A table of maximum gap near the Fermi level, defect formation energy and maximum atomic spin moment for point defects in crystals that contain germanium

We calculated the maximum gap near the Fermi level, defect formation energy and maximum atomic spin moment for 17 point defects in crystals that contain germanium and collected the results in the table below. The method was PBE, and the program was Quantum ESPRESSO.

| crystal | crystal structure | defect | max. gap near the Fermi level (eV) | defect formation energy (eV) | max. spin moment of an atom (μB) |
|---|---|---|---|---|---|
| SiGeO4 | P2_1 | Si vacancy, cell of 23 atoms | 2.1 | 15.104 | 0.745 |
| Mg2GeSnO6 | R3 | Ge vacancy, cell of 39 atoms | 2.1 | 10.674 | 0.517 |
| Ge2SiN4 | I-42d | Si vacancy, cell of 27 atoms | 1.4 | 10.054 | 0.509 |
| MgZnGe2O6 | R3 | Ge vacancy (site 1 of 2), cell of 39 atoms | 2.3 | 9.879 | 0.471 |
| Li2GeTeO6 | R3 | Ge vacancy, cell of 39 atoms | 1.6 | 10.582 | 0.468 |
| Mg2SiGeO6 | R3 | Ge vacancy, cell of 39 atoms | 3.5 | 9.912 | 0.460 |
| ZnGeO3 | R-3 | Ge vacancy, cell of 39 atoms | 1.7 | 9.790 | 0.428 |
| Y2SiGeO7 | Cm | Y vacancy, cell of 32 atoms | 4.0 | 14.299 | 0.425 |
| GeO2 | Pa-3 | Ge vacancy, cell of 23 atoms | 1.0 | 5.014 | 0.359 |
| Si6GeC5 | P31m | H interstitial, cell of 37 atoms | 0.7 | 2.126 | 0.189 |
| Mg2TiGeO6 | R3 | F interstitial, cell of 41 atoms | 3.0 | 1.597 | 0.176 |
| Si2GeN4 | Cc | N-on-Ge antisite, cell of 28 atoms | 0.7 | 6.849 | 0.165 |
| Si5GeN8 | Pm | N vacancy (site 2 of 8), cell of 27 atoms | 1.1 | 4.961 | 0.094 |
| Ge3N4 | I-43d | F interstitial, cell of 29 atoms | 1.3 | 1.009 | 0.092 |
| Si3Ge3N8 | Cc | N vacancy (site 2 of 8), cell of 27 atoms | 1.2 | 4.385 | 0.081 |
| ZrSi4GeN8 | I-4 | N vacancy (next to 2 Si), cell of 27 atoms | 0.6 | 2.954 | 0.075 |
| CsRbGeF6 | F-43m | Cs vacancy, cell of 35 atoms | 6.0 | 7.149 | 0.044 |

Next we compared the defect formation energy with the maximum atomic spin moment. Crystals with a higher defect formation energy mostly had a larger maximum atomic spin moment as well, though not in every case. The trend did not hold for every pair. The Cs vacancy in CsRbGeF6 had the higher defect formation energy (7.149 eV against 2.126 eV), yet its maximum atomic spin moment (0.044 μB) was smaller than that of the H interstitial in Si6GeC5 (0.189 μB).

Averaged over the 9 crystals that contain oxygen, the maximum atomic spin moment was 0.450 μB. Averaged over the others, it was 0.156 μB. Of all the crystals, the Si vacancy in SiGeO4 had the largest maximum atomic spin moment (0.745 μB), while the Cs vacancy in CsRbGeF6 had the smallest (0.044 μB). Each defect was neutral, and each defect energy was taken relative to the pure elements with which atoms were exchanged.